PBEsol calculations in the unnamed plane-wave code supply the electron affinity, mean nearest-neighbour distance and band gap for the 13 films that contain sulfur of this table.

| crystal | crystal structure | film | electron affinity (eV) | mean nearest-neighbour distance (Å) | band gap (eV) |
|---|---|---|---|---|---|
| LaSO(110) | Cmce | 13.4 Å | 1.784 | 2.2255 | 1.60 |
| Ba2SrS3(100) | – | 11 Å, Ba at the surface | 2.120 | 2.9768 | 1.67 |
| Lu4S5O(100) | C2 | 9.8 Å | 3.195 | 2.3621 | 2.43 |
| Na2In3AgS6(010) | C2/m | 5.7 Å | 3.547 | 2.5547 | 0.54 |
| Ge3TeSeS(11-20) | P3m1 | 4.0 Å | 3.955 | 2.5278 | 1.03 |
| CaZrS3(010) | Pnma | 7.4 Å | 4.123 | 2.5176 | 1.36 |
| Zn4TeSe2S(100) | I-42m | 14.2 Å | 4.130 | 2.3564 | 0.64 |
| Zn5Te2S3(100) | C2 | 8.9 Å | 4.147 | 2.3169 | 1.27 |
| PdSeS(010) | Pca2_1 | 5.7 Å | 4.458 | 2.2675 | 0.84 |
| ZnHgS2(10-10) | P6_3mc | 6.8 Å | 4.578 | 2.3117 | 0.96 |
| Hg2SeS(11-20) | P3m1 | 8.5 Å | 4.703 | 2.5076 | 0.77 |
| Hg3SeS2(010) | Cm | 12.6 Å | 5.038 | 2.5120 | 0.35 |
| CdAg2SiS4(100) | I-42m | 8.3 Å | 5.377 | 2.2438 | 0.46 |

Of the crystals listed, Lu4S5O(100) has the largest band gap, at 2.43 eV, and Hg3SeS2(010) the smallest, at 0.35 eV. The band gap mostly falls as the electron affinity rises across the table. One exception is Zn5Te2S3(100). It has a larger electron affinity than Na2In3AgS6(010), 4.147 eV against 3.547 eV, but a larger band gap, 1.27 eV against 0.54 eV. For the 5 crystals that contain selenium, the mean band gap comes to 0.73 eV. For the others it comes to 1.29 eV.